## Computed minimum direct gap and energy above the bulk for sheets that contain indium

For 11 sheets that contain indium I calculated minimum direct gap and energy above the bulk with PBE+D3(BJ). The runs were done in VASP 6.6.1, and the results are in the table.

| crystal | form | minimum direct gap (eV) | energy above the bulk (J/m²) |
|---|---|---|---|
| GaIn5Se6 | 2 layers | 1.1 | 0.31 |
| GaIn3Se3S | 3 layers | 0.9 | 0.31 |
| InSb3Te6 | single layer | 0.7 | 0.47 |
| In6TeSe2S3 | single layer | 1.6 | 0.29 |
| InBi4SbTe9 | 2 layers | 0.5 | 0.46 |
| AlInCdS4 | 2 layers | 0.8 | 0.30 |
| Ga2In2TeSe3 | single layer | 1.1 | 0.30 |
| TaInSe2S2 | single layer | 0.3 | 0.37 |
| In6Te2Se3S | 2 layers | 1.1 | 0.31 |
| In3TeSeS | 3 layers | 0.8 | 0.29 |
| InCuTe2 | 2 layers | 0.4 | 0.47 |

Of all entries, In6TeSe2S3 has the largest minimum direct gap, at 1.6 eV. TaInSe2S2 has the smallest, at 0.3 eV. In most cases, the crystal with the larger minimum direct gap has the lower energy above the bulk. GaIn5Se6 and In3TeSeS do not fit the tendency. The minimum direct gap of GaIn5Se6 is larger (1.1 eV against 0.8 eV), while its energy above the bulk is higher (0.31 J/m² against 0.29 J/m²).